## Mean nearest-neighbour distance and density of crystals of space group R3m

We calculated the mean nearest-neighbour distance and density of 15 crystals of space group R3m with MACE-MPA-0, running the calculations in MACE 0.3.16. The table gathers the results. The mean atomic mass is listed for convenience. It is taken from the formula, not from the calculations.

```
crystal	mean atomic mass (u)	mean nearest-neighbour distance (Å)	density (g/cm³)
Mn2SbAsO6	40	1.942	4.958
Zn3CdO4	47	2.018	5.745
CaRu2PbO6	55	2.092	7.112
Mg3Cd4O7	45	2.094	5.048
CuS	48	2.266	4.387
ZrHf4C4O	87	2.272	11.521
Zr4N3	58	2.285	6.868
Al4Sb2AsN	55	2.322	4.016
LiAlSe2	48	2.385	3.364
Al5As2P3	38	2.404	2.889
YNbNi2Sn2	89	2.572	7.509
MgGeSb2	85	2.690	4.315
NaBiSe2	97	2.758	4.583
Ag3Pd3Sn2	110	2.813	10.284
SnPbTeSe	133	3.085	6.968
```

As a rough rule, crystals with a higher mean atomic mass also tend to have a larger mean nearest-neighbour distance. CaRu2PbO6 and Al5As2P3 run against this tendency. CaRu2PbO6 has the higher mean atomic mass of the two (55 u and 38 u), while its mean nearest-neighbour distance is smaller (2.092 Å and 2.404 Å). The largest mean nearest-neighbour distance belongs to SnPbTeSe (3.085 Å), the smallest to Mn2SbAsO6 (1.942 Å).